Calculated Fermi velocity and mean nearest-neighbour distance for 12 crystals that contain titanium are tabulated here. Method: TM, program: VASP. The mean atomic mass follows directly from the formula and is not a calculated value.

```
crystal,structure,mean atomic mass (u),mean Fermi velocity (×10⁵ m/s),mean nearest-neighbour distance (Å)
TiRh,P4/mmm,75.39,3.46,2.6847
TiSn,NiAs type,83.29,2.81,2.7870
TiSi,NiAs type,37.98,5.09,2.6476
TiAl2Ni,P4/mmm,40.13,3.86,2.5552
TiVB2,Amm2,30.11,3.73,2.0366
TiAu,P4/nmm,122.42,4.02,2.7196
TiNbN2,Pmm2,42.20,2.79,2.1772
TiGe,NiAs type,60.25,3.35,2.6053
TiS,WC type,39.96,2.30,2.4683
TiCu,P4/nmm,55.71,3.80,2.5654
TiAl2Pt,P4/mmm,74.23,3.79,2.6839
TiAl2Co,P4/mmm,40.19,3.14,2.5354
```

As a rule, though not without exceptions, a crystal with a larger mean nearest-neighbour distance also has a higher mean atomic mass. Not every pair follows this. For TiSi the mean nearest-neighbour distance is 2.6476 Å, for TiNbN2 it is 2.1772 Å, yet the mean atomic mass of TiSi, at 37.98 u, is lower than the 42.20 u of TiNbN2. Along TiSi 2.6476 Å, TiGe 2.6053 Å, TiSn 2.7870 Å, one element moves down its group, but the mean nearest-neighbour distance neither rises nor falls all the way.